The Debye temperature and elastic constant C11 of crystals of space group P3m1

Listed are 12 crystals of space group P3m1 with their Debye temperature and elastic constant C11, each calculated with PBEsol in the unnamed code.

| crystal | elastic Debye temperature (K) | C11 (GPa) |
|---|---|---|
| Hg4Te2SeS | 140 | 65.21 |
| MgHgS2 | 209 | 82.60 |
| AlIn2Sb2P | 241 | 89.52 |
| Zn2Cd4SeS5 | 238 | 91.81 |
| Zn6TeSeS4 | 306 | 113.47 |
| AlGa2In3P6 | 351 | 127.55 |
| Al5InP6 | 458 | 143.25 |
| Y2GaN3 | 346 | 174.22 |
| Al2CuPt | 302 | 182.75 |
| CoNi2Mo2Si4 | 447 | 257.24 |
| MgHfN2 | 422 | 347.56 |
| WMoB | 513 | 503.14 |

The elastic constant C11 and the Debye temperature tend to increase together across the table. An exception is Al2CuPt: its elastic constant C11 is higher than that of AlGa2In3P6 (182.75 GPa against 127.55 GPa), yet its Debye temperature is lower (302 K against 351 K). A mean elastic constant C11 of 88.27 GPa holds for the 4 crystals that contain sulfur, and one of 228.15 GPa for the others.

Calculations of this kind do not show whether all of these crystals can be made, and some exist only on paper.